# Calculated substitution energy and distance to the site's neighbours of gold-doped crystals that contain magnesium

We look at 10 gold-doped crystals that contain magnesium. The table gives their substitution energy and distance to the site's neighbours. The values were calculated in VASP 6.6.1 with PBEsol.

| crystal | crystal structure | defect | substitution energy (eV) | mean distance to neighbours (Å) |
|---|---|---|---|---|
| Y2MgC2 | P-6m2 | Au-doped, cell of 35 atoms | 0.367 | 2.103 |
| Mg2SiGeO6 | R3 | Au-doped, cell of 40 atoms | 8.253 | 2.264 |
| MgO | rock salt | Au-doped, cell of 32 atoms | 7.849 | 2.264 |
| MgCd3S4 | R3m | Au-doped, cell of 32 atoms | 3.994 | 2.473 |
| LaMg2Al3 | P6/mmm | Au-doped, cell of 36 atoms | -1.432 | 2.753 |
| CaMg3 | Fm-3m | Au-doped, cell of 32 atoms | -0.771 | 2.997 |
| MgZnO2 | Pmmm | Au-doped, cell of 48 atoms | 7.541 | 2.282 |
| MgAl2Cu | Cmcm | Au-doped, cell of 32 atoms | -0.794 | 2.667 |
| MgNi | CsCl type | Au-doped, cell of 32 atoms | -0.826 | 2.686 |
| MgCd4O5 | C2/m | Au-doped, cell of 30 atoms | 3.169 | 2.349 |

The substitution energy ranges from -1.432 eV for Au-doped LaMg2Al3 to 8.253 eV for Au-doped Mg2SiGeO6. Crystals with a higher substitution energy mostly have a smaller distance to the site's neighbours. Not every pair follows the trend. Take Au-doped MgZnO2 and Au-doped Y2MgC2, with a substitution energy of 7.541 eV and 0.367 eV. The distance to the site's neighbours values are 2.282 Å and 2.103 Å. So the distance to the site's neighbours of Au-doped MgZnO2 is larger, against the trend.